Data on films with (11-20) faces that contain molybdenum: density of states near the Fermi level and work function

Below are the density of states near the Fermi level and work function of 11 films with (11-20) faces that contain molybdenum. All values come from LDA calculations run in VASP. All calculations use crystal structures relaxed previously with PBE.

```
crystal	crystal structure	film	DOS within 0.2 eV of the Fermi level (states/eV per atom)	work function (eV)
Mo5Si2C3(11-20)	–	7 Å, Si at the surface	0.6	4.970
Mo5Ge2C3(11-20)	–	7 Å, Ge at the surface	0.6	4.906
MoSiC2(11-20)	P6_3mc	7.8 Å	0.5	4.898
MoP(11-20)	WC type	11.3 Å	0.8	4.856
Ta3Mo2N5(11-20)	–	7 Å, Mo at the surface	0.7	4.795
Mo5P2C3(11-20)	–	7 Å, P at the surface	0.6	4.769
Nb3W2Mo(11-20)	P3m1	4.6 Å	1.2	4.673
W3Mo2N5(11-20)	–	7 Å, Mo at the surface	0.6	4.578
MoC(11-20)	–	7 Å, C at the surface	0.5	4.565
HfMoN2(11-20)	P-6m2	5.5 Å	0.3	3.922
TiMoC(11-20)	P3m1	4.5 Å	0.9	3.830
```

Here the work function shows no consistent relation to the density of states near the Fermi level.